**Crystals that contain copper: longitudinal speed of sound, bulk modulus and shear modulus**

Each row gives longitudinal speed of sound, bulk modulus and shear modulus for one of 14 crystals that contain copper. The numbers were calculated with MEAM, using LAMMPS.

| crystal | structure | longitudinal speed of sound (km/s) | bulk modulus (GPa) | shear modulus (GPa) |
|---|---|---|---|---|
| CoCu | WC type | 5.67 | 197 | 63.60 |
| CoCu | P4/mmm | 5.66 | 174 | 79.40 |
| Ni3Cu | Cu3Au type | 5.65 | 177 | 81.92 |
| Co2Cu | I4/mmm | 5.64 | 180 | 74.75 |
| Co2Cu | C2/m | 5.50 | 172 | 69.58 |
| CoCu | Pmm2 | 5.42 | 168 | 66.77 |
| Ni3Cu4 | C2/m | 5.31 | 162 | 67.69 |
| CoCu3 | Cu3Au type | 5.20 | 152 | 64.29 |
| Co3Cu2 | Immm | 5.19 | 160 | 58.55 |
| NiCu3 | Cu3Au type | 5.13 | 154 | 61.01 |
| CoCu4 | C2/m | 5.10 | 157 | 55.11 |
| CoCu2 | fluorite | 4.80 | 104 | 49.22 |
| Cu4Pd | I4/m | 4.72 | 156 | 50.44 |
| Cu4Pt | Immm | 4.32 | 158 | 48.32 |

The bulk modulus tends to follow the longitudinal speed of sound. Higher values of one mostly come with higher values of the other. CoCu3 and Cu4Pt go against this tendency. CoCu3 has the higher longitudinal speed of sound (5.20 km/s against 4.32 km/s), but its bulk modulus is lower (152 GPa against 158 GPa). Of all entries, CoCu (WC type) has the highest bulk modulus, 197 GPa. CoCu2 has the lowest one, 104 GPa.